Table of maximum atomic spin moment, degree of spin polarisation near the Fermi level, Fermi velocity and density of states near the Fermi level for crystals that contain aluminium

For each of 10 crystals that contain aluminium, the table gives the maximum atomic spin moment, degree of spin polarisation near the Fermi level, Fermi velocity and density of states near the Fermi level as calculated with BLYP in SIESTA 5.4.2. The geometries were taken from a prior relaxation with PBE.

| crystal | max. spin moment of an atom (μB) | degree of spin polarisation (%) | mean Fermi velocity (×10⁵ m/s) | DOS within 0.2 eV of the Fermi level (states/eV per atom) |
|---|---|---|---|---|
| TiAl2Ni (I4/mmm) | 0.9 | 18 | 2.218 | 1.028 |
| AlCo2Ir (P4/mmm) | 1.0 | 4 | 2.689 | 1.000 |
| TiAlSb2 (P-4m2) | 0.9 | 95 | 1.380 | 0.973 |
| TiAlCoNi (P4mm) | 0.6 | 3 | 2.618 | 0.861 |
| TiAlAs2 (P-4m2) | 0.9 | 89 | 1.700 | 0.858 |
| TiAlP2 (P-4m2) | 0.7 | 63 | 2.006 | 0.847 |
| Al2CoNi (P4/mmm) | 0.4 | 13 | 4.512 | 0.510 |
| Al2CoCu (P4/mmm) | 0.4 | 2 | 5.416 | 0.413 |
| Al2CoPt (P4/mmm) | 0.7 | 15 | 6.155 | 0.362 |
| Al2CoIr (P4/mmm) | 0.3 | 17 | 4.062 | 0.315 |

The Fermi velocity is highest for Al2CoPt and lowest for TiAlSb2, at 6.155 ×10⁵ m/s and 1.380 ×10⁵ m/s respectively. Crystals with a higher Fermi velocity tend to have a lower degree of spin polarisation near the Fermi level.

A deviation: Al2CoPt has Fermi velocity 6.155 ×10⁵ m/s and degree of spin polarisation near the Fermi level 15 %, while TiAlCoNi has Fermi velocity 2.618 ×10⁵ m/s and degree of spin polarisation near the Fermi level 3 %. Although the Fermi velocity of Al2CoPt is higher, its degree of spin polarisation near the Fermi level is higher. Averaged over the 5 crystals that contain titanium, the Fermi velocity is 1.984 ×10⁵ m/s. The average over the others is 4.567 ×10⁵ m/s. Replacing one element by the next heavier member of its group lowers the Fermi velocity each time (TiAlP2 2.006 ×10⁵ m/s, TiAlAs2 1.700 ×10⁵ m/s, TiAlSb2 1.380 ×10⁵ m/s).